**Computed minimum optical phonon frequency and maximum zone-centre phonon frequency without LO shift of crystals of three elements**

For 10 crystals of three elements, the table gives the minimum optical phonon frequency and maximum zone-centre phonon frequency without LO shift. These values come from calculations with PET-OMat-S, carried out in UPET.

```
crystal    structure  min. optical phonon at Γ (cm⁻¹)  max. phonon at Γ, no LO shift (cm⁻¹)
HfVSi2          R-3m                            173.6                                   388
YMnSi         P4/nmm                            129.1                                   345
MgCuO2        Pmc2_1                            105.6                                   553
Zn2Al3Ni5     P4/mmm                             87.1                                   340
AlNi2Cu         P3m1                             73.6                                   322
LaAl2Co         Cmmm                             55.0                                   352
YHf2V           Pmm2                             44.2                                   160
MgPbBi2       P4/mmm                             20.6                                   135
HfSiGe2         P3m1                             10.6                                   323
B6Sb5N          P3m1                           -295.7                                   916
```

Knowing the minimum optical phonon frequency of a crystal in this table tells us little about its maximum zone-centre phonon frequency without LO shift. No crystal in the table exceeds HfVSi2 in minimum optical phonon frequency, which reaches 173.6 cm⁻¹ there, and none falls below B6Sb5N, at -295.7 cm⁻¹.

Any negative frequency listed below represents an imaginary one. So wherever such a value appears, the structure is not stable in the form considered.